The table below gives the maximum zone-centre phonon frequency without LO shift, bulk modulus and elastic constant C13 of 8 crystals that contain cobalt, as calculated with MACE-MPA-0 in MACE.

| crystal | structure | max. phonon at Γ, no LO shift (cm⁻¹) | bulk modulus (GPa) | C13 (GPa) |
|---|---|---|---|---|
| CoNiRu2 | P-6m2 | 220 | 251.02 | 145.94 |
| Co3Ru2Mo | P3m1 | 232 | 235.21 | 141.63 |
| TiTaCo9Mo | P4mm | 270 | 215.41 | 162.10 |
| TiTa2Co8Mo | P3m1 | 324 | 200.09 | 140.91 |
| Co2PtRuSi8 | P4/mmm | 353 | 165.20 | 153.94 |
| MnFe2Co9 | P4/mmm | 218 | 145.08 | 131.89 |
| CaCoNiAs2 | I-4m2 | 225 | 72.72 | 49.14 |
| Al2Tl2CoAu | R-3m | 333 | 43.68 | 28.65 |

Where the elastic constant C13 is higher, the bulk modulus is mostly higher too. An exception is seen with TiTaCo9Mo and CoNiRu2: TiTaCo9Mo has the higher elastic constant C13 (162.10 GPa against 145.94 GPa), yet its bulk modulus (215.41 GPa) is lower than that of CoNiRu2 (251.02 GPa). The bulk modulus is highest for CoNiRu2 (251.02 GPa) and lowest for Al2Tl2CoAu (43.68 GPa).